For 6 crystals of space group P-4m2 that contain lead we computed the volume per atom and lattice parameter c at the r2SCAN+rVV10 level in VASP. The results are given in the following table. The mean atomic mass in the table comes straight from the formula, not from the calculations.

```
crystal	mean atomic mass (u)	volume per atom (Å³)	c (Å)
SiPbC2	64.83	13.896	4.9019
SiGe2Pb	95.14	25.902	6.0160
HgPbS2	117.98	30.244	6.3236
HgPbSe2	141.43	34.096	6.6390
GeSnPb2	151.44	34.894	6.5424
HgPbTe2	165.75	40.894	7.2265
```

The mean atomic mass and the volume per atom put the crystals in exactly the same order.